### Crystals of space group I4/mmm that contain germanium: densities of states near the Fermi level

Using PBEsol in FLEUR MaX-R8.1, we calculated the densities of states near the Fermi level of 11 crystals of space group I4/mmm that contain germanium, and the results are listed below. For the record, r2SCAN was used to relax the crystal structures before these values were calculated. The mean atomic mass is not a calculated result. It follows directly from the formula.

```
crystal   DOS within 0.2 eV of the Fermi level (states/eV per atom)  mean atomic mass (u)
LaPd2Ge2                                                      0.560                    99
SrCd2Ge2                                                      0.404                    92
SrAg2Ge2                                                      0.305                    90
SrPd2Ge2                                                      0.554                    89
MoGe2                                                         0.232                    80
CaAg2Ge2                                                      0.299                    80
NbGe2                                                         0.316                    79
SrZn2Ge2                                                      0.234                    73
SrCu2Ge2                                                      0.321                    72
SrNi2Ge2                                                      0.627                    70
CaNi2Ge2                                                      0.621                    61
```

No clear pattern connects density of states near the Fermi level with mean atomic mass across the table.